## Films that contain nitrogen: work function and mean nearest-neighbour distance

Below are work function and mean nearest-neighbour distance for 8 films that contain nitrogen. The values were computed with PBE, using GPAW 26.7.0.

| crystal | crystal structure | film | work function (eV) | mean nearest-neighbour distance (Å) |
|---|---|---|---|---|
| B2SbN(110) | – | 8 Å, N at the surface | 5.4 | 1.73 |
| V2CN(110) | P4/mmm | 6.2 Å | 4.0 | 2.00 |
| ZnSnN2(11-20) | P-6m2 | 7.4 Å | 4.5 | 2.07 |
| NbN(11-20) | WC type | 5.9 Å | 4.0 | 2.12 |
| TaNbN2(100) | Amm2 | 7.4 Å | 4.2 | 2.14 |
| YSc5N6(100) | C2/m | 14.6 Å | 3.3 | 2.17 |
| ZrHfN2(110) | P4/mmm | 9.1 Å | 2.2 | 2.20 |
| Zr2CN(11-20) | R-3m | 8.2 Å | 3.1 | 2.21 |

As a tendency, mean nearest-neighbour distance is smaller in crystals whose work function is larger. Compare TaNbN2(100) and V2CN(110): work function 4.2 eV against 4.0 eV, mean nearest-neighbour distance 2.14 Å against 2.00 Å. Here the larger work function comes with a mean nearest-neighbour distance that is larger. Work function ranges from 2.2 eV for ZrHfN2(110) to 5.4 eV for B2SbN(110).